The following table collects calculated volume per atom, minimum optical phonon frequency, transverse speed of sound and maximum zone-centre phonon frequency without LO shift for 11 crystals that contain germanium. We obtain them with rigid-ion Morse in LAMMPS.

| crystal | volume per atom (Å³) | min. optical phonon at Γ (cm⁻¹) | transverse speed of sound (km/s) | max. phonon at Γ, no LO shift (cm⁻¹) |
|---|---|---|---|---|
| ZrSi2GeO8 (C2) | 16.1 | 74.5 | 2.035 | 1051.2 |
| Zn4SiGeO8 (I-4) | 11.7 | 108.7 | 2.884 | 896.9 |
| Ca2GeO4 (P2_1/c) | 14.5 | 82.8 | 2.997 | 877.3 |
| ZrGeO4 (P2/c) | 12.2 | 95.8 | 3.395 | 976.5 |
| Mg2SiGeO6 (C2/m) | 9.1 | 140.6 | 3.998 | 877.2 |
| BaSr2Ge3O9 (P4/mmm) | 11.5 | 112.5 | 3.998 | 728.5 |
| Sc2SiGeO7 (Cm) | 12.1 | 109.5 | 4.327 | 1040.8 |
| Zr3GeO8 (P2/m) | 11.9 | −26.8 | 4.661 | 943.9 |
| Zr4GeO10 (R-3m) | 10.6 | −164.6 | 4.693 | 777.7 |
| ZrGeO4 (Cmmm) | 11.1 | 137.5 | 4.870 | 956.5 |
| GeO2 (rutile) | 9.4 | 217.8 | 5.164 | 974.4 |

Of all entries, ZrSi2GeO8 has the largest volume per atom, at 16.1 Å³, and Mg2SiGeO6 the smallest volume per atom, at 9.1 Å³. The transverse speed of sound and the volume per atom tend to move in opposite directions: a higher transverse speed of sound usually comes with a smaller volume per atom. The tendency does not hold for ZrGeO4 (Cmmm) and Mg2SiGeO6. Although ZrGeO4 (Cmmm) has a higher transverse speed of sound (4.870 km/s against 3.998 km/s), its volume per atom is larger than that of Mg2SiGeO6 (11.1 Å³ against 9.1 Å³). A negative value among the phonon frequencies signals an imaginary frequency. It follows that this form of the structure is not stable. The results do not tell us whether each of these crystals can be made. Some are known only on paper.